Formation energy, basal-plane Drude plasma energy and c-axis product of resistivity and mean free path for a set of crystals of space group I4/mmm

For this exercise I calculated the formation energy, basal-plane Drude plasma energy and c-axis product of resistivity and mean free path of 7 crystals of space group I4/mmm with PBEsol, running VASP, and collected the results in the table below. The mean atomic mass column is taken from the formula, not from the calculations.

| crystal | formation energy (eV/atom) | basal-plane Drude plasma energy (eV) | mean atomic mass (u) | c-axis product of resistivity and mean free path (×10⁻¹⁶ Ω m²) |
|---|---|---|---|---|
| BaSi4 | −0.1958 | 7.485 | 50 | 16.482 |
| YNi2GeB2 | −0.1965 | 4.741 | 50 | 11.998 |
| ScCu2 | −0.2478 | 4.897 | 57 | 15.110 |
| TiH2 | −0.5959 | 3.112 | 17 | 13.731 |
| YAu2 | −0.8753 | 4.851 | 161 | 13.778 |
| Ti2MoCN2 | −1.2494 | 7.581 | 39 | 21.508 |
| Zr3C2N | −1.3131 | 5.270 | 52 | 13.950 |

- Of all entries, BaSi4 has the highest formation energy, at −0.1958 eV/atom, and Zr3C2N the lowest, at −1.3131 eV/atom.
- I find no clear connection between basal-plane Drude plasma energy and formation energy among these crystals.
- Compare BaSi4 and Ti2MoCN2: almost equal in basal-plane Drude plasma energy, at 7.485 eV and 7.581 eV, yet far apart in formation energy, at −0.1958 eV/atom and −1.2494 eV/atom.